Crystals that contain hafnium: density of states near the Fermi level, degree of spin polarisation near the Fermi level and maximum atomic spin moment

This table presents the density of states near the Fermi level, degree of spin polarisation near the Fermi level and maximum atomic spin moment of 6 crystals that contain hafnium. The values were computed with LAK using VASP. The underlying structures are those obtained from an earlier relaxation with r2SCAN. Unlike the other columns, the mean atomic mass is determined by the formula alone and was not calculated.

```
crystal    structure  DOS within 0.2 eV of the Fermi level (states/eV per atom)  degree of spin polarisation (%)  max. spin moment of an atom (μB)  mean atomic mass (u)
HfVO4         P4/mmm                                                        0.1                            99.35                               1.1                    49
Sr2HfRuO6       I4/m                                                        0.3                           100.00                               1.4                    55
BaHfFe2O6     P4/mmm                                                        0.3                            41.52                               4.0                    52
Hf4CrN5         I4/m                                                        0.3                            17.19                               3.0                    84
Hf3V2N5         Immm                                                        0.3                            45.04                               2.1                    71
HfVO4           R-3m                                                        0.5                           100.00                               1.2                    49
```

A larger maximum atomic spin moment is usually accompanied by a lower degree of spin polarisation near the Fermi level in this table. Not every crystal fits. Sr2HfRuO6 has a larger maximum atomic spin moment than HfVO4 (P4/mmm) (1.4 μB against 1.1 μB), but a higher degree of spin polarisation near the Fermi level (100.00 % against 99.35 %).